The table lists the lattice parameter a and minimum optical phonon frequency of 10 crystals of space group P3m1 that contain phosphorus, calculated with PET-MAD-S 1.6+D3(BJ) in UPET 0.3.1.

| crystal | a (Å) | min. optical phonon at Γ (cm⁻¹) |
|---|---|---|
| YGaP2 | 4.0865 | 35 |
| AlInP2 | 3.9929 | 77 |
| AlIn2P3 | 4.0525 | 51 |
| CuBiPCl | 3.8018 | 52 |
| Al2BP2N | 3.3392 | 102 |
| AlBP2 | 3.4847 | 138 |
| Al2InP2N | 3.6856 | 71 |
| GaAlP2 | 3.8358 | 96 |
| InBPN | 3.3459 | 133 |
| Al2GaP2N | 3.5847 | 92 |

Lattice parameter a ranges from 3.3392 Å for Al2BP2N to 4.0865 Å for YGaP2. On the whole, as lattice parameter a rises, minimum optical phonon frequency falls, with some departures. AlInP2 and CuBiPCl do not fit. The lattice parameter a is larger for AlInP2 (3.9929 Å against 3.8018 Å), while the minimum optical phonon frequency of AlInP2 is higher (77 cm⁻¹ against 52 cm⁻¹). Averaged over the 3 crystals that contain boron, the lattice parameter a is 3.3899 Å. For the remaining crystals it is 3.8628 Å.